Collected here are the volume per atom and density of 11 crystals that contain hafnium, as obtained from PBE calculations in VASP. Unlike the other columns, the mean atomic mass is not calculated but follows directly from the formula.

| crystal | structure | mean atomic mass (u) | volume per atom (Å³) | density (g/cm³) |
|---|---|---|---|---|
| Hf3H4C2 | P-6 | 63 | 10.41 | 10.0 |
| HfTe4 | Pm-3m | 138 | 35.78 | 6.4 |
| KHfAs | P4/mmm | 98 | 36.80 | 4.4 |
| Hf4O3 | P-42m | 109 | 16.71 | 10.8 |
| Hf2N | rutile | 124 | 15.71 | 13.1 |
| ZrHfSe4 | I-42m | 98 | 33.07 | 4.9 |
| HfBeP2 | P6/mmm | 62 | 16.44 | 6.3 |
| HfB2 | I4/mmm | 67 | 12.22 | 9.1 |
| LaHfSb3 | cubic perovskite | 137 | 39.62 | 5.7 |
| HfO3 | Pm-3n | 57 | 8.74 | 10.8 |
| HfGe3 | Pmm2 | 99 | 18.38 | 9.0 |

In most cases, a crystal with a larger volume per atom has a lower density. For Hf4O3 and HfB2 the tendency does not hold. With 16.71 Å³, the volume per atom of Hf4O3 is larger than the 12.22 Å³ of HfB2, yet its density, 10.8 g/cm³, is higher than 9.1 g/cm³. Despite taking up more room per atom, Hf4O3 is denser than HfB2. This follows entirely from the heavier atoms of Hf4O3: their mean mass is 109 u, whereas that of HfB2 is 67 u. Close in volume per atom (16.71 Å³ and 16.44 Å³), the crystals Hf4O3 and HfBeP2 are far apart in density, at 10.8 g/cm³ and 6.3 g/cm³. Of all the entries, Hf2N reaches the highest density and KHfAs the lowest density, at 13.1 g/cm³ and 4.4 g/cm³ respectively. PBE usually gives volumes slightly larger than measured, and so densities slightly too low.